**Calculated minimum direct gaps for crystals that contain oxygen**

Using GPAW 26.7.0 and HSE06@PBE, the minimum direct gaps were calculated for 13 crystals that contain oxygen, as listed in the table below. Before these calculations, all structures had been relaxed with r2SCAN. The mean atomic mass needs no calculation, since the formula alone fixes it.

| crystal | structure | minimum direct gap (eV) | mean atomic mass (u) |
|---|---|---|---|
| Na2MgSiO4 | C222_1 | 5.49 | 20.3 |
| CdSO4 | Cmcm | 5.54 | 34.7 |
| MgSiSb2O8 | Amm2 | 2.99 | 35.3 |
| SrZrO3 | P4mm | 5.61 | 45.4 |
| ZrSO | P4/nmm | 1.90 | 46.4 |
| LiTaO3 | Fd-3m | 4.65 | 47.2 |
| Al2SnPbO6 | I-42m | 2.75 | 47.6 |
| Hf2SiSnO8 | I-4m2 | 5.37 | 52.6 |
| TaClO2 | P4/mmm | 3.95 | 62.1 |
| HfSnO3 | cubic perovskite | 2.73 | 69.0 |
| HfO2 | P2_1/c | 5.99 | 70.2 |
| Ba2LuTaO6 | P4/mmm | 2.82 | 72.7 |
| ZnPb2O3 | C2/m | 3.06 | 88.0 |

The largest minimum direct gap belongs to HfO2, and the smallest to ZrSO. Sorting the crystals by mean atomic mass does not bring any clear order into the minimum direct gap. With a mean atomic mass of 69.0 u, HfSnO3 is very close to HfO2 at 70.2 u. In minimum direct gap, however, the two are well apart, at 2.73 eV and 5.99 eV.